# Results for crystals of space group Cmm2: lattice parameter c and band gap

Using the unnamed code at the HSE06 level, we obtain the lattice parameter c and band gap of 6 crystals of space group Cmm2, listed in the table.

```
crystal	c (Å)	band gap (eV)
Cu3AsSe2S2	5.431	0.0
FeCu3Se2S2	5.535	0.0
YScAg2S4	3.964	2.0
Zr2TiGeO8	6.178	3.9
Zr2TiSiO8	6.097	3.9
Zr2HfTiO8	6.342	4.3
```

In most cases a larger lattice parameter c comes with a larger band gap. FeCu3Se2S2 departs from this tendency. Its lattice parameter c is larger than that of YScAg2S4 (5.535 Å against 3.964 Å), but its band gap is smaller (0.0 eV against 2.0 eV). Grouping the 3 crystals that contain sulfur gives a mean band gap of 0.7 eV. Outside this group the mean is 4.0 eV.